Overview of substitution energy and change in volume per atom for aluminium-doped crystals that contain oxygen

This page gives calculated substitution energy and change in volume per atom for 11 aluminium-doped crystals that contain oxygen. The calculations were done in MACE 0.3.16 at the MACE-MPA-0 level.

```
crystal,crystal structure,defect,substitution energy (eV),change in volume (%)
Zn2CdO3,P3m1,"Al-doped, cell of 24 atoms",-4.60,-3.71
Re2PbO6,R-3m,"Al-doped, cell of 27 atoms",-3.72,-2.83
MgZn3Cd2O6,P3m1,"Al-doped, cell of 36 atoms",-3.58,-0.88
ZnCdSn2O6,R3,"Al-doped, cell of 40 atoms",-3.04,-1.65
MgZn5O6,P3m1,"Al-doped, cell of 36 atoms",-2.87,-0.45
BaLaGaO4,P2_12_12_1,"Al-doped, cell of 28 atoms",-2.79,-0.80
MgZnO2,P3m1,"Al-doped, cell of 32 atoms",-2.69,-0.13
HfGe2SnO8,I-4,"Al-doped, cell of 48 atoms",-2.24,-0.27
MgZn2O3,P-3m1,"Al-doped, +3% biaxial strain in the (0001) plane, cell of 24 atoms",0.59,0.64
SiO2,C2,"Al-doped, cell of 24 atoms",1.49,4.15
Si3GeO8,P-4,"Al-doped, cell of 24 atoms",1.58,4.42
```

On the whole, the substitution energy and the change in volume per atom go up together: a higher substitution energy tends to come with a larger change in volume per atom. Al-doped ZnCdSn2O6 and Al-doped MgZn3Cd2O6 do not follow this. The substitution energy of Al-doped ZnCdSn2O6 is higher (-3.04 eV versus -3.58 eV), but its change in volume per atom of -1.65 % is smaller than the -0.88 % of Al-doped MgZn3Cd2O6. The mean change in volume per atom is -2.08 % for the 3 crystals that contain cadmium and 0.59 % for all other crystals in the table. All defects here are neutral. Their energies assume that atoms are exchanged with the pure elements.